Listed below are 6 crystals with the zinc-blende structure with their effective electron mass, lattice parameter a and minimum direct gap, each worked out in GPAW with MS2.

```
crystal  electron mass (mₑ)   a (Å)  minimum direct gap (eV)
AlSb                   0.31  6.1634                      2.3
GaSb                   0.03  6.1105                      0.4
AlAs                   0.32  5.6853                      2.7
AlP                    0.33  5.4749                      4.1
BeSe                   0.35  5.1472                      5.2
AlN                    0.37  4.3781                      4.5
```

No crystal here goes above the minimum direct gap of BeSe, which is 5.2 eV, or below that of GaSb, which is 0.4 eV. As a rule of thumb, the minimum direct gap tends to be larger where the effective electron mass is larger. There are exceptions. Not every crystal fits, though. AlN has a larger effective electron mass than BeSe (0.37 mₑ against 0.35 mₑ), yet a smaller minimum direct gap (4.5 eV against 5.2 eV).